Ionisation energy, band gap and electron affinity of selected films that contain selenium

Here are ionisation energy, band gap and electron affinity of 11 films that contain selenium. Every number comes from a PBE0@PBE calculation in GPAW. Structures were not relaxed at this level but taken from an r2SCAN relaxation.

| crystal | crystal structure | film | ionisation energy (eV) | band gap (eV) | electron affinity (eV) |
|---|---|---|---|---|---|
| MgZnSe2(11-20) | P3m1 | 8.3 Å | 7.07 | 4.086 | 2.981 |
| MgBeSe2(11-20) | P3m1 | 5.8 Å | 6.87 | 4.484 | 2.389 |
| Zn2CdSe3(11-20) | P3m1 | 4.1 Å | 6.87 | 3.863 | 3.004 |
| Zn2BeSeS2(010) | Imm2 | 5.6 Å | 6.76 | 3.980 | 2.776 |
| Mg5Te3Se2(100) | C2/m | 4.6 Å | 6.27 | 2.954 | 3.314 |
| ZnCd2Te2Se(010) | Imm2 | 4.4 Å | 6.10 | 3.019 | 3.082 |
| Ge6TeSe5(010) | Cm | 5.9 Å | 5.82 | 2.097 | 3.721 |
| CaSe(110) | rock salt | 8.3 Å | 5.45 | 3.651 | 1.801 |
| BaSe(001) | rock salt | 13.3 Å | 5.23 | 3.523 | 1.705 |
| PbSe(001) | rock salt | 15.4 Å | 5.05 | 1.714 | 3.332 |
| Rb2Se(110) | antifluorite | 5.7 Å | 4.20 | 3.080 | 1.119 |

The largest band gap in the table belongs to MgBeSe2(11-20) (4.484 eV), the smallest to PbSe(001) (1.714 eV). Sorting by ionisation energy roughly sorts by band gap as well, with a higher ionisation energy usually meaning a larger band gap. The tendency breaks for Mg5Te3Se2(100) and CaSe(110). Although the ionisation energy of Mg5Te3Se2(100) (6.27 eV) is higher than that of CaSe(110) (5.45 eV), the band gap of Mg5Te3Se2(100) (2.954 eV) is smaller than that of CaSe(110) (3.651 eV). For the 3 entries that contain tellurium, the average band gap comes to 2.690 eV, and for the remainder to 3.548 eV.